# Computed density, elastic constant C44 and mean nearest-neighbour distance: crystals of three elements

This table holds calculated density, elastic constant C44 and mean nearest-neighbour distance of 11 crystals of three elements. Method: rVV10, program: unnamed code.

```
crystal	structure	density (g/cm³)	C44 (GPa)	mean nearest-neighbour distance (Å)
CrGa2S4	P-3m1	3.644	3.67	2.35
TiGaCl6	R3	2.870	5.88	2.42
CrCu2S4	P-42m	3.562	6.58	2.19
Ga4TeSe3	P3m1	4.904	7.86	2.52
GaInSe2	P6_3mc	5.036	7.94	2.61
Ga3InSe4	P3m1	4.955	9.79	2.55
TiMo3S8	P-6m2	4.364	10.49	2.44
TiMo3Se8	P-6m2	6.180	10.71	2.57
W3MoO8	P-6m2	9.160	11.86	2.06
TiMo3Te8	P-6m2	6.951	13.49	2.78
WTeSe	P6_3mc	9.066	16.26	2.65
```

Crystals with a higher density mostly have a higher elastic constant C44 as well. GaInSe2 does not fit this trend. Its density is higher than that of TiMo3S8 (5.036 g/cm³ against 4.364 g/cm³), yet its elastic constant C44 is lower (7.94 GPa against 10.49 GPa). The 5 crystals that contain gallium have a mean elastic constant C44 of 7.03 GPa, the others one of 11.57 GPa.